Calculated formation energy and lattice parameter a for crystals of space group P-6m2 that contain nitrogen

This entry collects formation energy and lattice parameter a of 12 crystals of space group P-6m2 that contain nitrogen. We calculated everything with PBE, using ABINIT.

| crystal | formation energy (eV/atom) | a (Å) |
|---|---|---|
| CdSiN2 | 0.72 | 3.71 |
| HfWN2 | -0.94 | 2.97 |
| YBe2N2Cl | -0.97 | 3.13 |
| LuBe2N2Cl | -1.02 | 3.09 |
| Be2GaN2Cl | -0.43 | 2.94 |
| AlGaAsN | 0.19 | 3.86 |
| Ta2W3N5 | -0.50 | 2.91 |
| V2W3N5 | -0.56 | 2.83 |
| AlGaPN | -0.04 | 3.73 |
| AlGaSbN | 0.70 | 4.15 |
| ZnSiN2 | 0.07 | 3.35 |
| Be2InN2Cl | -0.31 | 3.06 |

The lattice parameter a runs from 2.83 Å for V2W3N5 up to 4.15 Å for AlGaSbN. Formation energy and lattice parameter a tend to go up together here: where the formation energy is higher, the lattice parameter a is mostly larger as well.

Compare Be2GaN2Cl with YBe2N2Cl: formation energy is -0.43 eV/atom and -0.97 eV/atom, lattice parameter a is 2.94 Å and 3.13 Å. So Be2GaN2Cl has the higher formation energy but the smaller lattice parameter a. Same story for Ta2W3N5 versus LuBe2N2Cl. The formation energy of Ta2W3N5 is higher, -0.50 eV/atom compared with -1.02 eV/atom, but its lattice parameter a is smaller, at 2.91 Å against 3.09 Å for LuBe2N2Cl. Keep in mind that these calculations say nothing about whether every crystal here can actually be made. Some exist only on paper.